Values: density and mean nearest-neighbour distance of 16 crystals that contain hafnium, obtained from MACE-MPA-0+D3(BJ) calculations run in MACE 0.3.16. No calculation is needed for the mean atomic mass: the formula gives it.

```
crystal     structure  mean atomic mass (u)  density (g/cm³)  mean nearest-neighbour distance (Å)
Hf2TiGeO8          P1                  50.5             7.81                                1.894
Hf3SiO8          Pmm2                  57.6             8.93                                1.899
Hf2TiVO8           Cm                  48.6             6.04                                1.901
HfTiO4         P4/nbm                  48.4             7.73                                1.931
HfTi3O8          C2/m                  37.5             5.67                                1.968
Zr3HfO8         I-42m                  48.3             7.03                                2.073
Sr2HfTiO6        P4mm                  49.8             6.31                                2.095
HfTiN2Cl2      P2_1/m                  54.2             4.99                                2.180
CsLaHf2O6        Amm2                  72.5             8.38                                2.208
Ba3Hf2SnO9      P-3m1                  68.8             7.87                                2.256
Ba2ZrHfO6      P4/mmm                  64.0             7.14                                2.270
ZrHfS4           C2/m                  66.3             5.05                                2.538
LiHf2CuSe5       Cmcm                  91.4             7.22                                2.563
HfSnSe2S2        P2/m                  86.5             6.06                                2.599
HfSe2       CdI2 type                 112.1             7.79                                2.667
Zr3HfSe8        P-3m1                  90.3             6.15                                2.676
```

At the extremes of mean nearest-neighbour distance stand Zr3HfSe8 with 2.676 Å and Hf2TiGeO8 with 1.894 Å. Where the mean atomic mass is higher, the mean nearest-neighbour distance tends to be larger too. Hf2TiGeO8 goes against this: its mean atomic mass is higher than that of HfTi3O8 (50.5 u against 37.5 u), yet its mean nearest-neighbour distance is smaller (1.894 Å against 1.968 Å).